### Density of states near the Fermi level and work function of films with (11-20) faces

Using CP2K with PBEsol, the density of states near the Fermi level and work function were calculated for 18 films with (11-20) faces. The table shows the results. Before these calculations, the structures had been relaxed with another method, r2SCAN.

\begin{tabular}{lrrrr}
\hline
crystal & crystal structure & film & DOS within 0.2 eV of the Fermi level (states/eV per atom) & work function (eV) \\
\hline
SrPdP(11-20) & P6\_3/mmc & 6.1 Å & 1.0 & 3.37 \\
ZrHf2CN(11-20) & R3m & 4.9 Å & 0.9 & 3.41 \\
ScTaN2(11-20) & P6\_3/mmc & 4.6 Å & 0.5 & 3.42 \\
NbAlN2(11-20) & R-3m & 8.7 Å & 0.2 & 3.61 \\
TaMoCN(11-20) & P-6m2 & 5.8 Å & 0.5 & 4.01 \\
V3Al2WC2(11-20) & P3m1 & 7.3 Å & 0.6 & 4.01 \\
TaMoC2(11-20) & P-6m2 & 5.9 Å & 0.7 & 4.19 \\
Al3Ir(11-20) & R-3m & 7.2 Å & 0.5 & 4.35 \\
TaSi2C3(11-20) & P3m1 & 8.5 Å & 0.3 & 4.43 \\
TaSi2(11-20) & P6\_222 & 8.7 Å & 0.3 & 4.44 \\
Ag3Pd(11-20) & P-6m2 & 8.4 Å & 0.5 & 4.45 \\
AuPd2Te6(11-20) & P-31m & 14.2 Å & 0.4 & 4.53 \\
Cu2Ag(11-20) & P-3m1 & 4.0 Å & 0.4 & 4.54 \\
NbSi3C4(11-20) & R3m & 4.7 Å & 0.2 & 4.65 \\
NiRu(11-20) & R-3m & 5.2 Å & 2.1 & 4.68 \\
MoSiC2(11-20) & R3m & 4.6 Å & 0.4 & 4.75 \\
ZrHfSe4(11-20) & R-3m & 9.9 Å & 0.2 & 4.94 \\
PtRu(11-20) & WC type & 6.8 Å & 1.5 & 5.15 \\
\hline
\end{tabular}

PtRu(11-20) has the largest work function in the table, 5.15 eV, and SrPdP(11-20) the smallest, 3.37 eV. In this table, no clear link between the density of states near the Fermi level and the work function can be seen. Splitting the table, the 4 crystals that contain nitrogen give a mean work function of 3.61 eV and the remaining ones 4.46 eV.